Density and volume per atom of crystals of space group P2/m from calculation

The density and volume per atom in this table belong to 9 crystals of space group P2/m and result from calculations with PBEsol in VASP 6.6.1. Unlike the other columns, the mean atomic mass comes from the chemical formula, not from a calculation.

```
crystal    density (g/cm³)  mean atomic mass (u)  volume per atom (Å³)
NiPdTe4              8.183                112.59                  22.8
SbAs                 6.322                 98.34                  25.8
Au3PdSb             14.287                163.82                  19.0
WMo3                12.673                117.92                  15.5
InAu3Sb             12.743                165.50                  21.6
IrRuMo2O8            7.878                 51.10                  10.8
HfW3O8              10.388                 71.50                  11.4
FeNiPdPt            13.152                104.01                  13.1
NbVMo2O8             5.988                 38.65                  10.7
```

Sort the table by volume per atom, and the mean atomic mass mostly increases along with it. The tendency breaks for SbAs and Au3PdSb. With 25.8 Å³ against 19.0 Å³, the volume per atom of SbAs is larger, yet its mean atomic mass (98.34 u) is lower than that of Au3PdSb (163.82 u). Averaged over the 3 crystals that contain oxygen, the volume per atom comes to 11.0 Å³. The other crystals give a mean of 19.6 Å³. The volume per atom is largest for SbAs, at 25.8 Å³, and smallest for NbVMo2O8, at 10.7 Å³.